For 9 films with (100) faces I have computed the minimum direct gap, electron affinity and ionisation energy with PBE, using CP2K. The results are collected in the table below. The geometries come from an earlier relaxation with PBEsol.

```json
[
  {"crystal": "Zn5Te4Se(100)", "crystal structure": "I-4", "film": "18.9 Å", "minimum direct gap (eV)": 1.2, "electron affinity (eV)": 4.00, "ionisation energy (eV)": 5.2},
  {"crystal": "Si2GeC(100)", "crystal structure": "Pmn2_1", "film": "6.8 Å", "minimum direct gap (eV)": 0.8, "electron affinity (eV)": 4.61, "ionisation energy (eV)": 5.0},
  {"crystal": "Ga5SbAs2P2(100)", "crystal structure": "Imm2", "film": "4.0 Å", "minimum direct gap (eV)": 0.9, "electron affinity (eV)": 3.81, "ionisation energy (eV)": 4.7},
  {"crystal": "MgSiO3(100)", "crystal structure": "Pnma", "film": "7.4 Å", "minimum direct gap (eV)": 3.4, "electron affinity (eV)": 3.17, "ionisation energy (eV)": 6.6},
  {"crystal": "SiGe(100)", "crystal structure": "I-4m2", "film": "7.9 Å, H-capped", "minimum direct gap (eV)": 1.2, "electron affinity (eV)": 3.40, "ionisation energy (eV)": 4.6},
  {"crystal": "Zr5Ti5S2O18(100)", "crystal structure": "–", "film": "10 Å, S at the surface", "minimum direct gap (eV)": 2.3, "electron affinity (eV)": 4.96, "ionisation energy (eV)": 7.3},
  {"crystal": "LiInO2(100)", "crystal structure": "I4_1/amd", "film": "8.7 Å", "minimum direct gap (eV)": 2.1, "electron affinity (eV)": 3.64, "ionisation energy (eV)": 5.6},
  {"crystal": "ZnGeN2(100)", "crystal structure": "Pna2_1", "film": "10.9 Å", "minimum direct gap (eV)": 1.2, "electron affinity (eV)": 4.37, "ionisation energy (eV)": 5.5},
  {"crystal": "Al2B3N5(100)", "crystal structure": "C2", "film": "6.3 Å", "minimum direct gap (eV)": 3.3, "electron affinity (eV)": 2.48, "ionisation energy (eV)": 5.8}
]
```

By and large, ionisation energy and minimum direct gap move in the same direction in this table. A counterexample: Si2GeC(100) (ionisation energy 5.0 eV, minimum direct gap 0.8 eV) and SiGe(100) (ionisation energy 4.6 eV, minimum direct gap 1.2 eV). The ionisation energy of Si2GeC(100) is higher, yet its minimum direct gap is smaller.